### Crystals of space group Cmm2 that contain nitrogen: calculated lattice parameter a and lattice parameter b

For 10 crystals of space group Cmm2 that contain nitrogen, the lattice parameter a and lattice parameter b were determined by calculation. The method was PET-MAD-S 1.6 and the code was UPET.

| crystal | a (Å) | b (Å) |
|---|---|---|
| Sc3In5N8 | 7.0175 | 7.01 |
| Ga3In5N8 | 6.7798 | 6.78 |
| In5B3N8 | 6.2303 | 6.29 |
| AlIn3As2N2 | 7.4537 | 7.77 |
| AlGa3P2N2 | 6.9780 | 7.03 |
| Al3In5N8 | 6.7030 | 6.71 |
| AlGa3As2N2 | 7.0733 | 7.16 |
| AlGa3Sb2N2 | 6.4288 | 7.97 |
| AlIn3P2N2 | 7.3758 | 7.63 |
| AlIn3Sb2N2 | 6.6649 | 8.64 |

Values of the lattice parameter b range from 6.29 Å for In5B3N8 to 8.64 Å for AlIn3Sb2N2. Within this set, the lattice parameter a shows no evident dependence on the lattice parameter b. A monotonic increase in the lattice parameter b is found for AlIn3P2N2 7.63 Å, AlIn3As2N2 7.77 Å, AlIn3Sb2N2 8.64 Å, whose members differ by one element from the same group.

These calculations give no indication of whether each crystal can be synthesised, and some of them have so far been proposed only on paper.